### Calculated change in volume per atom and distance to the site's neighbours for point defects in crystals that contain carbon

Here we compare 6 point defects in crystals that contain carbon. We calculate their change in volume per atom and distance to the site's neighbours with PBE, using the unnamed plane-wave code.

| crystal | crystal structure | defect | change in volume (%) | mean distance to neighbours (Å) |
|---|---|---|---|---|
| Nb3CN2 | Amm2 | 16.7% V | -3.081 | 2.1906 |
| Si10GeC | Cm | Mg-doped, cell of 36 atoms | 1.110 | 2.5887 |
| Ta3AlC2 | P6_3/mmc | 25% Fe | -1.107 | 2.8791 |
| Hf2CN | C2/m | Cl-doped, cell of 32 atoms | 2.624 | 2.5411 |
| Si2SnC3 | Cm | Ga-doped, cell of 24 atoms | 1.419 | 2.0645 |
| Si9C | I-4m2 | P-doped, cell of 50 atoms | 0.361 | 2.3775 |

The change in volume per atom is largest for Cl-doped Hf2CN and smallest for Nb3CN2 with 16.7% V: 2.624 % against -3.081 %. Here the change in volume per atom gives no clear guide to the distance to the site's neighbours.